# Computed maximum atomic spin moment and degree of spin polarisation near the Fermi level of crystals of space group P-4m2 that contain carbon

The table lists the maximum atomic spin moment and degree of spin polarisation near the Fermi level of 6 crystals of space group P-4m2 that contain carbon, calculated at the PBE level with SIESTA.

```json
[
  {"crystal": "Cr3Ga2Fe3C2", "max. spin moment of an atom (μB)": 1.71, "degree of spin polarisation (%)": 35.4},
  {"crystal": "Ga2Fe3Mo3C2", "max. spin moment of an atom (μB)": 2.04, "degree of spin polarisation (%)": 29.0},
  {"crystal": "V3C2F", "max. spin moment of an atom (μB)": 0.79, "degree of spin polarisation (%)": 16.8},
  {"crystal": "Nb3Ga2Fe3C2", "max. spin moment of an atom (μB)": 2.33, "degree of spin polarisation (%)": 50.2},
  {"crystal": "V3Ga2Fe3C2", "max. spin moment of an atom (μB)": 2.02, "degree of spin polarisation (%)": 33.2},
  {"crystal": "Mn3Ga2Fe3C2", "max. spin moment of an atom (μB)": 2.05, "degree of spin polarisation (%)": 36.4}
]
```

The largest maximum atomic spin moment in the table, 2.33 μB, belongs to Nb3Ga2Fe3C2, and the smallest, 0.79 μB, to V3C2F. Crystals with a higher degree of spin polarisation near the Fermi level tend to have a larger maximum atomic spin moment. A counterexample is given by Cr3Ga2Fe3C2 and Ga2Fe3Mo3C2. With a degree of spin polarisation near the Fermi level of 35.4 %, Cr3Ga2Fe3C2 exceeds Ga2Fe3Mo3C2 (29.0 %) in this respect, but its maximum atomic spin moment, 1.71 μB, is smaller than the 2.04 μB found for Ga2Fe3Mo3C2.